Results for point defects in crystals that contain antimony: outward shift of the neighbours and maximum shift of a host atom

The table lists outward shift of the neighbours and maximum shift of a host atom for 17 point defects in crystals that contain antimony, calculated with PBEsol in VASP 6.6.1.

\begin{tabular}{lrrrr}
\hline
crystal & crystal structure & defect & mean outward shift of neighbours (Å) & max. shift of a host atom (Å) \\
\hline
AlInSbP & P3m1 & In-on-Al antisite, cell of 36 atoms & 0.1 & 0.129 \\
In5SbAs4 & R3m & In-on-As antisite (site 1 of 4), cell of 30 atoms & 0.1 & 0.104 \\
Bi2Sb2Te5Se & – & Te-on-Sb antisite (next to 6 Te), sheet, cell of 20 atoms & 0.1 & 0.350 \\
InAlSb2 & I-42d & In-on-Sb antisite, cell of 32 atoms & 0.0 & 0.146 \\
Sr2GaSbO6 & P4/mbm & O vacancy (next to 1 Ga and 1 Sb), cell of 39 atoms & 0.0 & 0.159 \\
Ga2InSbN2 & Imm2 & Sb-on-In antisite, cell of 30 atoms & 0.0 & 0.087 \\
Hf2GaSb3 & P-4m2 & Sb vacancy (9-fold site), cell of 23 atoms & 0.0 & 0.076 \\
Ta3SbO10 & Pm & O vacancy (site 8 of 10), cell of 27 atoms & 0.0 & 0.616 \\
SrCd2Sb2 & P-3m1 & Cd-on-Sb antisite, cell of 30 atoms & 0.0 & 0.115 \\
BiSbTeSe2 & – & Se vacancy (next to 2 Bi and 1 Sb), sheet, cell of 19 atoms & -0.1 & 0.163 \\
Al6GaSb2As5 & R3m & As-on-Sb antisite (site 2 of 2), cell of 42 atoms & -0.1 & 0.149 \\
SrHfNi2Sb2 & R3m & Ni-on-Hf antisite, cell of 24 atoms & -0.2 & 0.964 \\
AlGa2Sb2As & P3m1 & Sb vacancy (next to 3 Al and 1 Ga), cell of 23 atoms & -0.2 & 0.812 \\
Al2In4Sb3As3 & Cm & Al vacancy (next to 3 As and 1 Sb), cell of 23 atoms & -0.3 & 0.741 \\
Al2In4Sb3P3 & P3m1 & P vacancy (site 2 of 3), cell of 35 atoms & -0.3 & 0.674 \\
Al2GaIn3Sb6 & P-4m2 & Al vacancy, cell of 23 atoms & -0.4 & 0.380 \\
GaAlSb2 & P3m1 & Sb vacancy (next to 1 Al and 3 Ga), cell of 35 atoms & -0.4 & 0.774 \\
\hline
\end{tabular}

On the whole, maximum shift of a host atom decreases as outward shift of the neighbours increases. Entries with a larger outward shift of the neighbours mostly show a smaller maximum shift of a host atom. The tendency does not hold for the Te-on-Sb antisite in Bi2Sb2Te5Se compared with the Sb-on-In antisite in Ga2InSbN2. Although the outward shift of the neighbours of the Te-on-Sb antisite in Bi2Sb2Te5Se is larger (0.1 Å against 0.0 Å), its maximum shift of a host atom, 0.350 Å, is larger than the 0.087 Å of the Sb-on-In antisite in Ga2InSbN2. Maximum shift of a host atom ranges from 0.076 Å for the Sb vacancy in Hf2GaSb3 to 0.964 Å for the Ni-on-Hf antisite in SrHfNi2Sb2.